**Maximum atomic spin moment and maximum gap near the Fermi level computed for a set of point defects in crystals that contain magnesium**

Calculations with PBEsol in Quantum ESPRESSO 7.5 gave the maximum atomic spin moment and maximum gap near the Fermi level of the 17 point defects in crystals that contain magnesium listed here.

```
crystal	crystal structure	defect	max. spin moment of an atom (μB)	max. gap near the Fermi level (eV)
Mg3FeF8	Cmmm	F vacancy (site 3 of 3), cell of 23 atoms	3.30	0.98
KNaMg2F6	P4/mmm	8.33% O	0.75	4.84
MgCdSn2O6	R3	V-doped, cell of 40 atoms	0.67	1.86
MgO	rock salt	close pair of N dopants, cell of 32 atoms	0.62	3.28
MgF2	P4_2/mnm	H interstitial, cell of 25 atoms	0.58	3.13
MgZn5O6	P3m1	Cu-doped, cell of 36 atoms	0.55	0.22
Mg2TiO4	Imma	N-doped, cell of 28 atoms	0.55	1.15
Mg2ZnO3	P-3m1	Ag-doped, cell of 24 atoms	0.42	1.67
MgTiO3	R-3	16.7% P	0.40	0.88
Mg5CdO6	C2/m	Mg vacancy (site 1 of 3), cell of 23 atoms	0.33	2.66
Mg3Zn2O5	R-3m	Mg vacancy (site 2 of 2), cell of 39 atoms	0.24	2.74
Mg2SiO4	spinel	Mg vacancy, cell of 27 atoms	0.22	4.61
MgZnGe2O6	R3	Zn-on-Ge antisite (site 1 of 2), cell of 40 atoms	0.22	2.66
Mg7ZnO8	P2/m	14.3% Li	0.19	4.03
Mg3ZnO4	C2/m	Zn vacancy, cell of 31 atoms	0.15	3.60
MgZnSiO4	Imma	Sb-doped, cell of 28 atoms	0.10	1.05
MgSnO3	R-3	Na-doped, cell of 40 atoms	0.09	2.68
```

The maximum atomic spin moment showed no clear dependence on maximum gap near the Fermi level across the table.